The table lists 8 point defects in crystals that contain phosphorus together with their distance to the site's neighbours and change in volume per atom, calculated with CHGNet 0.3.0 in the chgnet package.

```
crystal   crystal structure                                           defect  mean distance to neighbours (Å)  change in volume (%)
TaWMo2P4               Pmm2  25% As, −0.8% biaxial strain in the (001) plane                           2.6002                 4.019
FePS                 P2_1/c                                         6.25% Si                           2.3230                 0.672
Ga2AsP                   Cm                                            25% S                           2.4657                 0.459
Fe2P                  P-62m                                         16.7% Ni                           2.6915                 0.433
AlGa2PN2               P3m1                                         6.25% Ge                           1.9411                 0.384
AlGaInP3               P3m1                       Zn-doped, cell of 24 atoms                           2.3992                 0.075
MnP4                    P-1                                         16.7% Fe                           2.2402                -0.466
TiPN3                  Amm2                       Fe-doped, cell of 30 atoms                           1.9286                -1.596
```

- With respect to the distance to the site's neighbours, the extremes are Fe2P with 16.7% Ni at 2.6915 Å and Fe-doped TiPN3 at 1.9286 Å.
- A larger change in volume per atom goes, as a rule, with a larger distance to the site's neighbours.
- An exception is FePS with 6.25% Si compared with Fe2P with 16.7% Ni. Although FePS with 6.25% Si has the larger change in volume per atom, 0.672 % against 0.433 %, its distance to the site's neighbours of 2.3230 Å is smaller than the 2.6915 Å of Fe2P with 16.7% Ni.